Crystals that contain ruthenium: Poisson's ratio and mean nearest-neighbour distance

The following values of Poisson's ratio and mean nearest-neighbour distance were calculated for 12 crystals that contain ruthenium with MACE-MPA-0, using MACE.

| crystal | Poisson's ratio | mean nearest-neighbour distance (Å) |
|---|---|---|
| SrTaRu2Si2 (P4mm) | 0.296 | 2.586 |
| TaCo3Ru3Mo (P4mm) | 0.297 | 2.616 |
| MnRuP2 (Pmc2_1) | 0.254 | 2.302 |
| Al2CuRu (Cmme) | 0.335 | 2.561 |
| RuOs3GeSn3 (P1) | 0.304 | 2.549 |
| Ni2CuRu (R3m) | 0.309 | 2.517 |
| Ni2Ir3RuSi3 (P3m1) | 0.409 | 2.383 |
| Ru4Si3Ge (R3) | 0.240 | 2.419 |
| CoRuSi2 (P2_1) | 0.268 | 2.328 |
| Ru8Si7Ge (Cm) | 0.262 | 2.461 |
| IrRu3O8 (Immm) | 0.353 | 1.979 |
| Cr4FeRu3N2 (I4/mmm) | 0.272 | 2.043 |

TaCo3Ru3Mo shows the largest mean nearest-neighbour distance, 2.616 Å, while IrRu3O8 shows the smallest mean nearest-neighbour distance, 1.979 Å. The mean nearest-neighbour distance varies without clear dependence on the Poisson's ratio in this table.